We calculated volume per atom and density for 14 crystals of space group Pm-3n with r2SCAN+SOC in the unnamed code, and the results are collected in the table below. The mean atomic mass in the table is not a calculated result. It follows directly from the formula.

| crystal | volume per atom (Å³) | mean atomic mass (u) | density (g/cm³) |
|---|---|---|---|
| Cr3Rh | 12.1 | 65 | 8.874 |
| In3Au | 23.5 | 135 | 9.562 |
| V3Au | 14.1 | 87 | 10.280 |
| Nb3In | 18.7 | 98 | 8.736 |
| Tl3Au | 26.4 | 203 | 12.742 |
| Nb3Sn | 18.7 | 99 | 8.843 |
| Ga3Au | 17.8 | 102 | 9.472 |
| Nb3Au | 17.7 | 119 | 11.155 |
| Nb3Rh | 17.1 | 95 | 9.290 |
| AuHg3 | 21.5 | 200 | 15.390 |
| Ta | 18.5 | 181 | 16.271 |
| Zr3Au | 20.8 | 118 | 9.380 |
| Nb3Ga | 17.2 | 87 | 8.405 |
| Ta3Au | 17.6 | 185 | 17.436 |

Sorting by mean atomic mass mostly sorts by volume per atom as well: crystals with a higher mean atomic mass generally show a larger volume per atom. The trend breaks for Ta3Au and Nb3In. With 185 u against 98 u, the mean atomic mass of Ta3Au is higher, while its volume per atom of 17.6 Å³ is smaller than the 18.7 Å³ of Nb3In. The volume per atom changes direction along V3Au 14.1 Å³, Nb3Au 17.7 Å³, Ta3Au 17.6 Å³, even though only one element moves down its group.